## Values of lattice parameter c, formation energy and band gap across crystals of space group P31m

What follows are 9 crystals of space group P31m with their lattice parameter c, formation energy and band gap. Every value comes from our own WC calculations in SIESTA 5.4.2.

| crystal | c (Å) | formation energy (eV/atom) | band gap (eV) |
|---|---|---|---|
| In6SbAs2P3 | 7.059 | -0.1475 | 0.00 |
| AlIn5N6 | 5.627 | -0.3672 | 0.29 |
| Zn6Te3Se2S | 6.703 | -0.4478 | 0.62 |
| ScIn5N6 | 5.694 | -0.4410 | 0.71 |
| ZnCd5Te6 | 7.361 | -0.2540 | 0.90 |
| MgZn2Si3N6 | 5.257 | -0.8671 | 0.99 |
| AlGa3In2N6 | 5.358 | -0.6529 | 1.22 |
| Al2Ga3InN6 | 5.221 | -0.9369 | 2.08 |
| Al5GaN6 | 5.046 | -1.5025 | 3.78 |

No crystal in the table has a formation energy above that of In6SbAs2P3 (-0.1475 eV/atom) or below that of Al5GaN6 (-1.5025 eV/atom). On the whole, the formation energy goes up as the lattice parameter c goes up. Expect some exceptions. An exception to watch for is Zn6Te3Se2S. Its lattice parameter c of 6.703 Å is above the 5.627 Å of AlIn5N6, and still its formation energy (-0.4478 eV/atom) is lower than that of AlIn5N6 (-0.3672 eV/atom). Averaged over the 3 crystals that contain gallium, the formation energy is -1.0308 eV/atom, compared with -0.4208 eV/atom for the remaining ones. Whether all of these crystals can be made is not something these calculations reveal. Some of them exist only on paper.